**Crystals of space group Imm2 compared by density of states near the Fermi level and mean nearest-neighbour distance**

The following table gives calculated values of density of states near the Fermi level and mean nearest-neighbour distance for 13 crystals of space group Imm2. All values were obtained with PBE in CP2K.

```
crystal	DOS within 0.2 eV of the Fermi level (states/eV per atom)	mean nearest-neighbour distance (Å)
Cr3MoN2	0.77	1.97
TiTaN2	0.64	2.17
Ba2Si3	0.57	2.77
Zr3MoN2	0.56	2.16
SnBi2Se2S	0.47	3.01
AlNiCu	0.46	2.52
Ti2MoCN2	0.42	2.11
HfSi2Ge2C	0.32	2.19
SrGa2In2	0.31	2.90
NbWMoSi6	0.25	2.63
Si2SnC3	0.25	1.84
KScCuO3	0.18	2.01
TaVN2	0.09	2.13
```

Of the crystals listed, Cr3MoN2 has the highest density of states near the Fermi level, at 0.77 states/eV per atom, and TaVN2 the lowest density of states near the Fermi level, at 0.09 states/eV per atom. The table offers no clear connection between the mean nearest-neighbour distance of a crystal and its density of states near the Fermi level.